Calculations with VASP 6.6.1 at the r2SCAN level yielded the mean nearest-neighbour distance, density of states near the Fermi level and density reported below for 6 crystals that contain titanium. The mean atomic mass given in the table follows from the composition alone and does not depend on the calculations.

```json
[
  {"crystal": "TiPd3", "structure": "Cu3Au type", "mean nearest-neighbour distance (Å)": 2.755, "DOS within 0.2 eV of the Fermi level (states/eV per atom)": 0.50, "mean atomic mass (u)": 91.8, "density (g/cm³)": 10.30},
  {"crystal": "TiWSiC3", "structure": "P3m1", "mean nearest-neighbour distance (Å)": 1.951, "DOS within 0.2 eV of the Fermi level (states/eV per atom)": 0.35, "mean atomic mass (u)": 49.3, "density (g/cm³)": 6.75},
  {"crystal": "TiTaW5Mo", "structure": "R3m", "mean nearest-neighbour distance (Å)": 2.724, "DOS within 0.2 eV of the Fermi level (states/eV per atom)": 0.55, "mean atomic mass (u)": 155.5, "density (g/cm³)": 16.03},
  {"crystal": "HfTi3VN5", "structure": "Cm", "mean nearest-neighbour distance (Å)": 2.073, "DOS within 0.2 eV of the Fermi level (states/eV per atom)": 0.38, "mean atomic mass (u)": 44.3, "density (g/cm³)": 7.48},
  {"crystal": "HfTi3Al2C2", "structure": "P3m1", "mean nearest-neighbour distance (Å)": 2.325, "DOS within 0.2 eV of the Fermi level (states/eV per atom)": 0.33, "mean atomic mass (u)": 50.0, "density (g/cm³)": 5.70},
  {"crystal": "Ti3NiS6", "structure": "R-3", "mean nearest-neighbour distance (Å)": 2.388, "DOS within 0.2 eV of the Fermi level (states/eV per atom)": 0.34, "mean atomic mass (u)": 39.5, "density (g/cm³)": 3.87}
]
```

In general, a higher density goes along with a higher density of states near the Fermi level in this set. This trend does not hold for every pair, however. Of HfTi3Al2C2 and Ti3NiS6, HfTi3Al2C2 has the higher density (5.70 g/cm³ against 3.87 g/cm³), yet its density of states near the Fermi level (0.33 states/eV per atom) is lower than that of Ti3NiS6 (0.34 states/eV per atom).